**Computed minimum optical phonon frequency, elastic constant C12, Young's modulus and Poisson's ratio: crystals of three elements**

This page collects calculated minimum optical phonon frequency, elastic constant C12, Young's modulus and Poisson's ratio for 8 crystals of three elements. The calculations were carried out in SevenNet at the SevenNet-l3i5 level.

| crystal | min. optical phonon at Γ (cm⁻¹) | C12 (GPa) | Young's modulus (GPa) | Poisson's ratio |
|---|---|---|---|---|
| Mn2CoPt (P4/mmm) | 139.16 | 144.54 | 175.2 | 0.34 |
| Co2NiPt (P4/mmm) | 61.53 | 197.94 | 252.1 | 0.31 |
| Si4SnC5 (I-4) | 199.08 | 104.64 | 303.6 | 0.23 |
| W2MoN3 (P-6m2) | 58.84 | 300.39 | 272.4 | 0.38 |
| MgZn4O5 (R-3m) | 72.21 | 124.23 | 168.4 | 0.33 |
| FeRu2Pb (Heusler) | 96.28 | 136.82 | 102.4 | 0.39 |
| SrTiO3 (cubic perovskite) | -119.57 | 97.94 | 249.1 | 0.25 |
| RbBiO2 (R-3m) | -94.98 | 45.34 | 80.3 | 0.29 |

When the crystals are compared by Poisson's ratio, those with the higher values are mostly found to have a higher elastic constant C12 too. This does not hold for every pair. FeRu2Pb has a higher Poisson's ratio than Co2NiPt (0.39 against 0.31), but a lower elastic constant C12 (136.82 GPa against 197.94 GPa). In the table of phonon frequencies, imaginary frequencies are listed as negative numbers. Where such a value appears, the structure is not stable in the form given.